Calculated ionisation energy and minimum direct gap for films with (100) faces

The table below gives the ionisation energy and minimum direct gap for 8 films with (100) faces. All numbers come from vdW-DF calculations run in SIESTA 5.4.2. Before these calculations, all structures were relaxed with PBEsol.

```
crystal           crystal structure              film  ionisation energy (eV)  minimum direct gap (eV)
MgSiO3(100)                    C2/m            12.3 Å                     7.8                     4.90
SiGeO4(100)                    P2_1             4.4 Å                     8.4                     4.23
Sr2ZrTiO6(100)                 I4/m            11.2 Å                     6.0                     3.06
MgCd4Te3Se2(100)              I-4m2             4.5 Å                     5.3                     2.08
SiGe4(100)                     C2/m  17.2 Å, H-capped                     4.6                     1.13
Si2Sn(100)                     Imma   6.1 Å, H-capped                     4.8                     1.11
Pb5Te2Se3(100)                 C2/m            12.7 Å                     4.8                     1.11
GaIn2As3(100)                 I-4m2             8.4 Å                     4.9                     0.99
```

The minimum direct gap and the ionisation energy seem to rise together. There may be exceptions to this. Comparing SiGe4(100) and GaIn2As3(100) shows an exception. The minimum direct gap is larger for SiGe4(100) (1.13 eV) than for GaIn2As3(100) (0.99 eV). The ionisation energy, however, is lower for SiGe4(100) (4.6 eV) than for GaIn2As3(100) (4.9 eV). The table spans values of the minimum direct gap from 0.99 eV to 4.90 eV. The top value is found for MgSiO3(100). The bottom value is found for GaIn2As3(100).